Table of density, lattice parameter a and formation energy for crystals of space group R3m that contain tellurium

The table below lists the density, lattice parameter a and formation energy of 8 crystals of space group R3m that contain tellurium, all calculated with PBE+D3 in SIESTA.

| crystal | density (g/cm³) | a (Å) | formation energy (eV/atom) |
|---|---|---|---|
| Mg5Te4Se | 3.661 | 4.50 | -0.9258 |
| MgZn4Te5 | 5.091 | 4.40 | -0.4035 |
| In2TeSe | 5.421 | 4.25 | -0.4483 |
| Zn5Te4Se | 5.421 | 4.30 | -0.3458 |
| InTe | 5.450 | 4.39 | -0.3622 |
| Cd5Te4Se | 5.680 | 4.57 | -0.3873 |
| BiSbTe3 | 6.929 | 4.41 | -0.1956 |
| Hg5Te4Se | 7.753 | 4.59 | -0.1807 |

As a rule of thumb for this table, the density is higher in crystals whose formation energy is higher. Not every pair fits. Zn5Te4Se has a formation energy of -0.3458 eV/atom and Cd5Te4Se one of -0.3873 eV/atom, so the formation energy of Zn5Te4Se is higher, but the density of Zn5Te4Se is lower: 5.421 g/cm³, compared with 5.680 g/cm³ for Cd5Te4Se. Along Zn5Te4Se -0.3458 eV/atom, Cd5Te4Se -0.3873 eV/atom, Hg5Te4Se -0.1807 eV/atom, where a single element moves down its group, the formation energy follows no steady direction. The formation energy spans from -0.9258 eV/atom for Mg5Te4Se to -0.1807 eV/atom for Hg5Te4Se.